## Table: densities of states near the Fermi level of crystals that contain germanium

For 12 crystals that contain germanium, the densities of states near the Fermi level were calculated with AM05 using SIESTA, and the results are collected in the table below. The geometries come from an earlier relaxation with PBEsol. The mean atomic mass needs no calculation, since it follows from the formula alone.

```json
[
  {"crystal": "Mn3Ge (P6_3/mmc)", "DOS within 0.2 eV of the Fermi level (states/eV per atom)": 1.371, "mean atomic mass (u)": 59.4},
  {"crystal": "CoGe (CsCl type)", "DOS within 0.2 eV of the Fermi level (states/eV per atom)": 0.867, "mean atomic mass (u)": 65.8},
  {"crystal": "Ti3TaSi3Ge (Pmm2)", "DOS within 0.2 eV of the Fermi level (states/eV per atom)": 0.598, "mean atomic mass (u)": 60.2},
  {"crystal": "LaRu2Ge2 (I4/mmm)", "DOS within 0.2 eV of the Fermi level (states/eV per atom)": 0.456, "mean atomic mass (u)": 97.3},
  {"crystal": "TaGe2 (P6_222)", "DOS within 0.2 eV of the Fermi level (states/eV per atom)": 0.375, "mean atomic mass (u)": 108.7},
  {"crystal": "HfPtGe2 (Pmn2_1)", "DOS within 0.2 eV of the Fermi level (states/eV per atom)": 0.362, "mean atomic mass (u)": 129.7},
  {"crystal": "Ti2SiGe (Pmc2_1)", "DOS within 0.2 eV of the Fermi level (states/eV per atom)": 0.282, "mean atomic mass (u)": 49.1},
  {"crystal": "TiTaSi3Ge (C2)", "DOS within 0.2 eV of the Fermi level (states/eV per atom)": 0.257, "mean atomic mass (u)": 64.3},
  {"crystal": "WMoSi3Ge (Amm2)", "DOS within 0.2 eV of the Fermi level (states/eV per atom)": 0.105, "mean atomic mass (u)": 72.8},
  {"crystal": "GeSn (P3m1)", "DOS within 0.2 eV of the Fermi level (states/eV per atom)": 0.086, "mean atomic mass (u)": 95.7},
  {"crystal": "Ge7C (P-43m)", "DOS within 0.2 eV of the Fermi level (states/eV per atom)": 0.080, "mean atomic mass (u)": 65.1},
  {"crystal": "Si2Ge3Pb (Imm2)", "DOS within 0.2 eV of the Fermi level (states/eV per atom)": 0.051, "mean atomic mass (u)": 80.2}
]
```

No clear trend links the mean atomic mass to the density of states near the Fermi level in these results.